**Crystals of space group R-3: elastic constant C44 and Poisson's ratio**

This table presents the elastic constant C44 and Poisson's ratio of 16 crystals of space group R-3. The values were computed with SevenNet-l3i5 using SevenNet. The mean atomic mass given in the table is derived from the composition rather than from the calculations.

| crystal | C44 (GPa) | Poisson's ratio | mean atomic mass (u) |
|---|---|---|---|
| La2HgSnO6 | 13.71 | 0.41 | 69 |
| Zr3Hf3AlPb | 38.95 | 0.39 | 130 |
| La2YAlO6 | 42.90 | 0.34 | 49 |
| Lu2CdSiO6 | 44.48 | 0.31 | 59 |
| La2SnPbO6 | 33.20 | 0.31 | 70 |
| La2ZrPbO6 | 34.22 | 0.31 | 67 |
| VAl3O6 | 95.27 | 0.30 | 23 |
| Sc3GaO6 | 60.32 | 0.29 | 30 |
| Li2TaNbSe6 | 35.59 | 0.28 | 76 |
| Na2TaSbO6 | 59.57 | 0.28 | 44 |
| Li2TaNbS6 | 39.42 | 0.27 | 48 |
| ScAlIn2O6 | 65.80 | 0.27 | 40 |
| CaSnBi2O6 | 37.14 | 0.26 | 67 |
| Al3InO6 | 68.79 | 0.26 | 29 |
| Li8GeO6 | 71.51 | 0.25 | 15 |
| Li2NbSbO6 | 101.92 | 0.25 | 32 |

The elastic constant C44 is highest for Li2NbSbO6, with 101.92 GPa, and lowest for La2HgSnO6, with 13.71 GPa. A higher elastic constant C44 is usually accompanied by a lower mean atomic mass in this table. An exception is Zr3Hf3AlPb compared with La2HgSnO6. Its elastic constant C44 is higher: 38.95 GPa versus 13.71 GPa. Its mean atomic mass is higher: 130 u versus 69 u. The same irregularity appears in the comparison of Lu2CdSiO6 with Li2TaNbS6, where Lu2CdSiO6 combines the higher elastic constant C44 (44.48 GPa, against 39.42 GPa) with a mean atomic mass that is higher (59 u, against 48 u).

The calculations say nothing about whether all of these crystals can be prepared, and some of them have so far existed only on paper.